So far, 12 crystals that contain aluminium have been calculated with PBE in VASP, and their effective electron mass, effective hole mass, volume per atom and formation energy are listed in the table.

```
crystal       structure  electron mass (mₑ)  hole mass (mₑ)  volume per atom (Å³)  formation energy (eV/atom)
AlGa4As4P            Cm               0.047           0.114                 23.09                       −0.38
Al4Ga2SbAs4P       C222               0.100           0.190                 24.15                       −0.39
YSc2AlN4             P2               0.378           0.859                 11.92                       −1.54
La2AlBiO6         P-6m2               0.588           1.143                 16.07                       −2.70
Y3Al2GaO9         P-3m1               0.481           0.762                 10.58                       −2.94
Al5P4N              R3m               0.209           0.380                 18.70                       −0.58
YScAlN3              Pm               0.346           0.756                 11.77                       −1.43
Al2GaInSb4         Pmm2               0.025           0.060                 31.60                       −0.14
Al4SbAs2P         P-42m               0.168           0.220                 24.38                       −0.40
Al5Sb4As           Imm2               0.109           0.313                 28.81                       −0.21
YScAl2O6          P-3m1               0.420           1.198                 11.30                       −3.24
Al5AsP4             R3m               0.334           0.365                 21.37                       −0.60
```

With some exceptions, the crystals whose effective electron mass is larger show a lower formation energy. The trend does not hold for La2AlBiO6 and YScAl2O6. Although La2AlBiO6 has the larger effective electron mass (0.588 mₑ against 0.420 mₑ), its formation energy is higher: −2.70 eV/atom against −3.24 eV/atom.